## Density of states near the Fermi level, Fermi velocity and formation energy for a set of crystals that contain barium

Here we consider 7 crystals that contain barium and report their density of states near the Fermi level, Fermi velocity and formation energy, which were calculated at the PBE level with Quantum ESPRESSO 7.5. Unlike the other columns, the mean atomic mass is fixed by the formula and needs no calculation.

```json
[
  {"crystal": "BaHfCCl", "structure": "R3m", "DOS within 0.2 eV of the Fermi level (states/eV per atom)": 0.37, "mean atomic mass (u)": 91, "mean Fermi velocity (×10⁵ m/s)": 4.815, "formation energy (eV/atom)": -0.828},
  {"crystal": "BaPb", "structure": "Cmcm", "DOS within 0.2 eV of the Fermi level (states/eV per atom)": 0.42, "mean atomic mass (u)": 172, "mean Fermi velocity (×10⁵ m/s)": 3.758, "formation energy (eV/atom)": -0.605},
  {"crystal": "Ba2N", "structure": "R-3m", "DOS within 0.2 eV of the Fermi level (states/eV per atom)": 0.60, "mean atomic mass (u)": 96, "mean Fermi velocity (×10⁵ m/s)": 2.840, "formation energy (eV/atom)": -0.436},
  {"crystal": "BaAu2", "structure": "P6/mmm", "DOS within 0.2 eV of the Fermi level (states/eV per atom)": 0.30, "mean atomic mass (u)": 177, "mean Fermi velocity (×10⁵ m/s)": 7.086, "formation energy (eV/atom)": -0.748},
  {"crystal": "BaHfGeCl", "structure": "R3m", "DOS within 0.2 eV of the Fermi level (states/eV per atom)": 0.62, "mean atomic mass (u)": 106, "mean Fermi velocity (×10⁵ m/s)": 3.452, "formation energy (eV/atom)": -0.794},
  {"crystal": "BaHfZn2", "structure": "P4/mmm", "DOS within 0.2 eV of the Fermi level (states/eV per atom)": 0.66, "mean atomic mass (u)": 112, "mean Fermi velocity (×10⁵ m/s)": 4.017, "formation energy (eV/atom)": -0.047},
  {"crystal": "BaSi2", "structure": "CdI2 type", "DOS within 0.2 eV of the Fermi level (states/eV per atom)": 0.33, "mean atomic mass (u)": 64, "mean Fermi velocity (×10⁵ m/s)": 5.466, "formation energy (eV/atom)": -0.359}
]
```

The Fermi velocity ranges from 2.840 ×10⁵ m/s for Ba2N to 7.086 ×10⁵ m/s for BaAu2. Crystals with a higher density of states near the Fermi level tend to have a lower Fermi velocity. An example of an exception is provided by BaHfZn2 and Ba2N. The density of states near the Fermi level is higher for BaHfZn2 (0.66 states/eV per atom) than for Ba2N (0.60 states/eV per atom), but the Fermi velocity is higher for BaHfZn2, at 4.017 ×10⁵ m/s against 2.840 ×10⁵ m/s.